Computed with vdW-DF (SIESTA): volume per atom and density for 10 elemental crystals.

```
crystal	structure	volume per atom (Å³)	density (g/cm³)
Be	hcp	7.92	1.889
C	R-3m	8.77	2.274
Pd	fcc	16.25	10.872
W	bcc	16.58	18.414
Ti	P6/mmm	17.59	4.518
N	Pa-3	20.45	1.137
N	P4_2/mnm	20.48	1.136
S	P3_221	26.14	2.037
Sr	bcc	52.26	2.784
Ba	bcc	57.31	3.979
```

- I see no consistent link between the density and the volume per atom in these data.
- For reference: density = mean atomic mass / volume per atom, and with u and Å³ the result times 1.6605 is in g/cm³.
- At 57.31 Å³, the volume per atom of Ba is the largest here. The volume per atom of Be, 7.92 Å³, is the smallest.